# Crystals of space group P6_3/mmc, calculated band gaps

The table lists band gaps for 14 crystals of space group P6_3/mmc, calculated with GLLB-SC in GPAW. Structures were relaxed beforehand with r2SCAN. Mean atomic mass is taken from the formula alone.

```
crystal  band gap (eV)  mean atomic mass (u)
SnTe               0.9                 123.2
ZnMoN2             0.5                  47.3
SiO2              10.2                  20.0
Cs3Sb              1.9                 130.1
PbClF              5.7                  87.2
Li3P               2.0                  12.9
K3Sb               2.4                  59.8
MgMoN2             1.2                  37.1
GeTe               0.6                 100.1
Na3Sb              1.9                  47.7
Li3Sb              1.4                  35.6
YN                 2.4                  51.5
MoN2               1.6                  41.3
Rb3Sb              1.9                  94.5
```

Of all entries, SiO2 has the largest band gap, 10.2 eV, and ZnMoN2 the smallest band gap, 0.5 eV. Mean atomic mass and band gap are not clearly related here.